This memo reports the maximum atomic spin moment and band gap of 11 crystals of three elements. All values were calculated with HSE06 using VASP. The geometries were taken from an earlier relaxation with r2SCAN+rVV10.

| crystal | structure | max. spin moment of an atom (μB) | band gap (eV) |
|---|---|---|---|
| NiH2O2 | P-3m1 | 1.728 | 4.8 |
| NiH2O2 | P3m1 | 1.711 | 4.5 |
| MnSb2F12 | P-1 | 4.648 | 4.3 |
| CrClO | Pmmn | 2.938 | 3.2 |
| CrSb2F12 | P-1 | 3.756 | 2.1 |
| Ga2Fe2S5 | P-3m1 | 3.599 | 1.7 |
| TiV2S6 | P-31m | 1.340 | 0.0 |
| ReWTe4 | P-3m1 | 1.143 | 0.0 |
| CoH2O2 | P-3m1 | 2.742 | 0.0 |
| Ga2Fe2O5 | P-3m1 | 3.706 | 0.0 |
| MnTeS | P-6m2 | 4.044 | 0.0 |

A mean band gap of 0.6 eV is obtained for the 3 crystals that contain sulfur, against 2.4 eV for all others. Comparing band gap with maximum atomic spin moment across the table does not reveal a consistent trend.